### Table: density and volume per atom for crystals of space group Cc

Here are the calculated density and volume per atom for 19 crystals of space group Cc, obtained with PET-OMAD-S in UPET. The mean atomic mass column comes from the formula, not from the calculations.

```
crystal      density (g/cm³)  volume per atom (Å³)  mean atomic mass (u)
TiAlWSn3                8.48                  20.1                 102.5
ZnWSe4                  7.03                  22.3                  94.2
Ge3Sn                   6.01                  23.3                  84.1
CdAg2SnTe3S             5.90                  30.3                 107.7
InAuS3                  5.78                  23.4                  81.6
LiAsSe2                 4.76                  20.9                  60.0
NbVO5                   4.75                  11.2                  32.0
AlGa2As3                4.75                  22.8                  65.2
Al2GaSb3                4.68                  28.9                  81.5
Si2GeN4                 4.32                  10.2                  26.4
Al2GaAs3                4.22                  22.9                  58.1
GaAl3As4                4.09                  22.9                  56.3
SiGe                    3.94                  21.2                  50.4
SiSe2                   3.84                  26.8                  62.0
BaPCl                   3.80                  29.7                  67.9
Al4As3P                 3.39                  22.2                  45.5
Na2In2GeS6              3.22                  25.3                  49.1
SiC                     3.11                  10.7                  20.0
Al2GaP3                 2.95                  20.4                  36.1
```

There is a tendency for the density to be higher in crystals whose mean atomic mass is higher. Not every pair follows the tendency. BaPCl has a higher mean atomic mass than NbVO5 (67.9 u against 32.0 u), yet its density of 3.80 g/cm³ is lower than the 4.75 g/cm³ of NbVO5. The volume per atom is 29.7 Å³ for BaPCl and 11.2 Å³ for NbVO5. That difference explains why BaPCl is the less dense crystal despite its heavier atoms, since density is mean atomic mass divided by volume per atom. A further exception is SiSe2 compared with Si2GeN4. SiSe2 has the higher mean atomic mass (62.0 u versus 26.4 u), while its density of 3.84 g/cm³ is lower than that of Si2GeN4, which is 4.32 g/cm³. The heavier atoms of SiSe2 are outweighed by the room they take up: 26.8 Å³ per atom, against 10.2 Å³ for Si2GeN4. Because density is mean atomic mass divided by volume per atom, SiSe2 ends up the less dense crystal. The mean density is 6.80 g/cm³ for the 3 crystals that contain tin and 4.29 g/cm³ for the remainder.